# Crystals of three elements: density, effective hole mass, minimum direct gap and mean nearest-neighbour distance

Here is what I got for 8 crystals of three elements. The table lists their density, effective hole mass, minimum direct gap and mean nearest-neighbour distance, all calculated with PBE in VASP.

```json
[
  {"crystal": "TlAu3O2 (P-3m1)", "density (g/cm³)": 10.153, "hole mass (mₑ)": 0.726, "minimum direct gap (eV)": 1.233, "mean nearest-neighbour distance (Å)": 2.3117},
  {"crystal": "HfTiO4 (Pnc2)", "density (g/cm³)": 6.980, "hole mass (mₑ)": 1.514, "minimum direct gap (eV)": 3.102, "mean nearest-neighbour distance (Å)": 1.9237},
  {"crystal": "Lu2Se2S (P-6m2)", "density (g/cm³)": 6.344, "hole mass (mₑ)": 0.264, "minimum direct gap (eV)": 1.732, "mean nearest-neighbour distance (Å)": 2.7174},
  {"crystal": "Li3AuO2 (R-3c)", "density (g/cm³)": 5.766, "hole mass (mₑ)": 1.868, "minimum direct gap (eV)": 3.526, "mean nearest-neighbour distance (Å)": 1.9582},
  {"crystal": "CaPbS2 (P4/mmm)", "density (g/cm³)": 5.095, "hole mass (mₑ)": 0.132, "minimum direct gap (eV)": 0.772, "mean nearest-neighbour distance (Å)": 2.9359},
  {"crystal": "AlIn4P5 (R3m)", "density (g/cm³)": 4.218, "hole mass (mₑ)": 0.161, "minimum direct gap (eV)": 0.770, "mean nearest-neighbour distance (Å)": 2.5134},
  {"crystal": "GaAlP2 (Pmc2_1)", "density (g/cm³)": 3.155, "hole mass (mₑ)": 0.340, "minimum direct gap (eV)": 1.614, "mean nearest-neighbour distance (Å)": 2.3795},
  {"crystal": "HfTiO4 (P-3m1)", "density (g/cm³)": 2.933, "hole mass (mₑ)": 1.429, "minimum direct gap (eV)": 3.450, "mean nearest-neighbour distance (Å)": 1.8660}
]
```

The mean nearest-neighbour distance ranges from 1.8660 Å for HfTiO4 (P-3m1) up to 2.9359 Å for CaPbS2. I see a tendency for a larger effective hole mass to come with a smaller mean nearest-neighbour distance, with a few entries that don't follow it. One case that doesn't fit is Li3AuO2 compared with HfTiO4 (P-3m1). The effective hole mass of Li3AuO2 is 1.868 mₑ and that of HfTiO4 (P-3m1) is 1.429 mₑ, but the mean nearest-neighbour distance of Li3AuO2 (1.9582 Å) is larger than the 1.8660 Å of HfTiO4 (P-3m1).